Calculations with rev-vdW-DF2 in CP2K provided the electron affinity, ionisation energy and band gap for the 11 single layers in the following table. All calculations use structures relaxed beforehand with PBEsol.

| crystal | electron affinity (eV) | ionisation energy (eV) | band gap (eV) |
|---|---|---|---|
| Sc2PICl2 | 3.906 | 4.9 | 0.973 |
| PtSnTeSeS2 | 4.707 | 5.1 | 0.385 |
| Al2PBr | 4.565 | 5.1 | 0.530 |
| Sb2PICl2 | 4.122 | 5.1 | 1.003 |
| Bi2PICl2 | 3.934 | 5.2 | 1.233 |
| In2Sb6Te5Se6S | 4.947 | 5.4 | 0.473 |
| HfSe2 | 5.035 | 5.6 | 0.565 |
| AlGaPBr | 5.111 | 5.6 | 0.500 |
| ZrSe2 | 5.253 | 5.6 | 0.377 |
| PtSnSe2S2 | 4.830 | 5.6 | 0.811 |
| WMoO4 | 5.569 | 6.8 | 1.203 |

Crystals with a larger electron affinity mostly have a higher ionisation energy as well. One case against the tendency: PtSnTeSeS2, with a larger electron affinity than Bi2PICl2 (4.707 eV against 3.934 eV), has an ionisation energy of 5.1 eV, which is lower than the 5.2 eV of Bi2PICl2. At 5.569 eV, the electron affinity of WMoO4 is the largest in the table, while Sc2PICl2 has the smallest, 3.906 eV.